Band gap, mean nearest-neighbour distance and surface energy calculated for films that contain cadmium

Using SIESTA with PBEsol, we computed the band gap, mean nearest-neighbour distance and surface energy of 9 films that contain cadmium, and the table reports the results.

| crystal | crystal structure | film | band gap (eV) | mean nearest-neighbour distance (Å) | surface energy (J/m²) |
|---|---|---|---|---|---|
| MgCdTe2(11-20) | R3m | 4.6 Å | 2.6 | 2.76 | 0.31 |
| CdSb(001) | Pbca | 8.7 Å | 0.6 | 2.80 | 0.34 |
| CdS(110) | zinc blende | 12.5 Å | 1.6 | 2.50 | 0.47 |
| SrCdSi3(100) | I4mm | 4.6 Å | 0.0 | 2.65 | 0.70 |
| ZnCdO2(11-20) | R3m | 10.1 Å | 0.8 | 1.98 | 0.92 |
| CdPdO2(110) | Pmna | 5.3 Å | 0.6 | 2.02 | 1.23 |
| La2CdRh2(100) | P4/mbm | 7.6 Å | 0.0 | 2.70 | 1.25 |
| LiCd(111) | Fd-3m | 7.6 Å | 0.0 | 2.79 | 1.40 |
| CdO(110) | rock salt | 20.3 Å | 0.0 | 2.32 | 1.60 |

A larger band gap is mostly accompanied by a lower surface energy in this set, though not in every case. An example that departs from the trend is CdPdO2(110). Its band gap of 0.6 eV lies above the 0.0 eV of SrCdSi3(100), yet its surface energy is higher: 1.23 J/m² against 0.70 J/m². Taking only the 3 crystals that contain oxygen, the mean surface energy comes to 1.25 J/m². Over all other entries it is 0.74 J/m². The values of the surface energy span a range between MgCdTe2(11-20), at 0.31 J/m², and CdO(110), at 1.60 J/m².